Computed minimum direct gap, mean nearest-neighbour distance and electron affinity for films with (110) faces

Using SIESTA 5.4.2 with PBE, the minimum direct gap, mean nearest-neighbour distance and electron affinity were calculated for 8 films with (110) faces, and the results are collected below.

| crystal | crystal structure | film | minimum direct gap (eV) | mean nearest-neighbour distance (Å) | electron affinity (eV) |
|---|---|---|---|---|---|
| SrCl2(110) | fluorite | 12.2 Å | 4.84 | 2.990 | 1.122 |
| ZrO2(110) | I4_1/amd | 4.2 Å | 2.65 | 1.982 | 2.363 |
| NaLiSe(110) | – | 10 Å, Li at the surface | 2.44 | 2.760 | 2.761 |
| AlN(110) | rock salt | 5.7 Å | 0.71 | 1.924 | 3.808 |
| GaCuSe2(110) | I-42d | 8.1 Å | 1.11 | 2.421 | 4.007 |
| AlP(110) | – | 8 Å, P at the surface | 1.82 | 2.361 | 4.187 |
| NaAgSe(110) | – | 10 Å, Ag at the surface | 0.73 | 2.807 | 4.744 |
| BN(110) | zinc blende | 3.8 Å | 0.65 | 1.498 | 5.789 |

Among the crystals listed, SrCl2(110) has the largest minimum direct gap (4.84 eV) and BN(110) the smallest (0.65 eV). Minimum direct gap and electron affinity broadly run against each other in this set, with a larger minimum direct gap usually matched by a smaller electron affinity. The tendency does not hold for AlP(110) and AlN(110). Although AlP(110) has a larger minimum direct gap (1.82 eV, against 0.71 eV for AlN(110)), its electron affinity of 4.187 eV is larger than the 3.808 eV of AlN(110).